## Density and lattice parameter a for a set of crystals with the Heusler structure

I ran LDA calculations in SIESTA for 11 crystals with the Heusler structure. The table gives the resulting density and lattice parameter a for each of them. Measured volumes are usually slightly larger than those from LDA, and measured densities correspondingly slightly lower.

| crystal | density (g/cm³) | a (Å) |
|---|---|---|
| Sc2ZnGa | 5.43 | 6.504 |
| TiAlNi2 | 6.66 | 5.765 |
| Li2InPb | 7.20 | 6.768 |
| Al2CoRu | 7.40 | 5.770 |
| AlGaCo2 | 8.07 | 5.611 |
| TiGaNi2 | 8.19 | 5.754 |
| TiInNi2 | 8.68 | 5.985 |
| TiTaRu2 | 12.29 | 6.154 |
| Mn2WSn | 12.77 | 5.986 |
| ZrInAu2 | 13.47 | 6.664 |
| Ta2OsMo | 17.18 | 6.305 |

Lattice parameter a does not follow density here in any way I can make out. No crystal in the table has a density above that of Ta2OsMo (17.18 g/cm³) or below that of Sc2ZnGa (5.43 g/cm³).